Calculated band gap and electron affinity for films with (110) faces

This table collects calculated band gap and electron affinity for 6 films with (110) faces. The calculations used PW91 and were carried out in PySCF. Geometries come from a prior relaxation with PBE.

```json
[
  {"crystal": "Rb2BrCl(110)", "crystal structure": "P4/mmm", "film": "11.6 Å", "band gap (eV)": 3.79, "electron affinity (eV)": 1.6},
  {"crystal": "CdTe(110)", "crystal structure": "zinc blende", "film": "11.7 Å", "band gap (eV)": 1.33, "electron affinity (eV)": 4.0},
  {"crystal": "SnSe2(110)", "crystal structure": "I-42d", "film": "8.9 Å", "band gap (eV)": 1.24, "electron affinity (eV)": 4.9},
  {"crystal": "InCuSe2(110)", "crystal structure": "I-42d", "film": "6.2 Å", "band gap (eV)": 0.87, "electron affinity (eV)": 4.3},
  {"crystal": "AlSb(110)", "crystal structure": "zinc blende", "film": "11.0 Å", "band gap (eV)": 0.58, "electron affinity (eV)": 4.3},
  {"crystal": "SnPbTe2(110)", "crystal structure": "P4/mmm", "film": "9.7 Å", "band gap (eV)": 0.38, "electron affinity (eV)": 3.9}
]
```

At 4.9 eV, the electron affinity of SnSe2(110) is the largest in the set. The electron affinity of Rb2BrCl(110), 1.6 eV, is the smallest. Knowing the electron affinity of a crystal here says little about its band gap.